Here the calculated bulk modulus and lattice parameter a are shown for 6 crystals with the zinc-blende structure. The values come from r2SCAN+D4 calculations carried out in the unnamed plane-wave code.

| crystal | bulk modulus (GPa) | a (Å) |
|---|---|---|
| BAs | 143.8 | 4.767 |
| GaAs | 74.9 | 5.643 |
| AlAs | 77.7 | 5.660 |
| CdS | 62.4 | 5.856 |
| InAs | 59.5 | 6.088 |
| CdTe | 41.8 | 6.529 |

The largest lattice parameter a in the table belongs to CdTe (6.529 Å), and the smallest to BAs (4.767 Å). The bulk modulus mostly runs against the lattice parameter a, so that a larger lattice parameter a tends to come with a lower bulk modulus. GaAs and AlAs are one counterexample. The lattice parameter a of AlAs (5.660 Å) is larger than that of GaAs (5.643 Å), but the bulk modulus of AlAs (77.7 GPa) is higher than that of GaAs (74.9 GPa). The series BAs 4.767 Å, AlAs 5.660 Å, GaAs 5.643 Å, InAs 6.088 Å differs only in one element, taken further down the same group each time. Along it, the lattice parameter a does not change in one direction throughout.